### Band gap, density and volume per atom: results for crystals that contain hydrogen

For 8 crystals that contain hydrogen, band gap, density and volume per atom were calculated with LDA using VASP. The results are listed below.

| crystal | band gap (eV) | density (g/cm³) | volume per atom (Å³) |
|---|---|---|---|
| SrH2 (rutile) | 2.0 | 2.665 | 18.6 |
| SnH5CBr3N2 (Amm2) | 0.4 | 3.429 | 16.3 |
| BaCuH3 (cubic perovskite) | 0.0 | 6.086 | 11.1 |
| FeHO2 (Cmcm) | 0.0 | 5.011 | 7.4 |
| CdPb2H6 (I4/mmm) | 0.0 | 8.403 | 11.7 |
| GeH (P4_2/mmc) | 0.0 | 5.364 | 11.4 |
| ThCu2H2 (P6/mmm) | 0.0 | 10.306 | 11.6 |
| Hg2H (CdI2 type) | 0.0 | 13.518 | 16.5 |

Density and band gap tend to move in opposite directions: where density is higher, band gap is usually smaller. Hg2H has the highest density, 13.518 g/cm³, and SrH2 the lowest, 2.665 g/cm³.